# Crystals that contain silicon: net spin moments per atom

For 8 crystals that contain silicon we computed the net spin moments per atom at the PBE level in GPAW 26.7.0. The results are given in the following table. The mean atomic mass is not a calculated result. It follows directly from the formula. These results do not tell us which of the crystals can be made. Some of them exist only on paper.

\begin{tabular}{lrr}
\hline
crystal & net moment per atom (μB) & mean atomic mass (u) \\
\hline
Fe2SiO4 (spinel) & 1.1 & 29.11 \\
ZrCo3Si4 (Pmm2) & 0.0 & 47.55 \\
FeCoSi (P-3m1) & 1.0 & 47.62 \\
Co2SiGe (Pmn2\_1) & 0.2 & 54.65 \\
HfCoNiSi2 (C2) & 0.0 & 70.46 \\
CeFeNiSi (Cmcm) & 0.1 & 70.69 \\
ZrHfMn2Si2 (P-62m) & 0.5 & 72.63 \\
ZrHfFe2Si2 (P-62m) & 0.2 & 72.93 \\
\hline
\end{tabular}

On average, the net spin moment per atom is 0.6 μB for the 4 crystals that contain iron and 0.2 μB for all others. The mean atomic mass does not follow the net spin moment per atom in any obvious way here.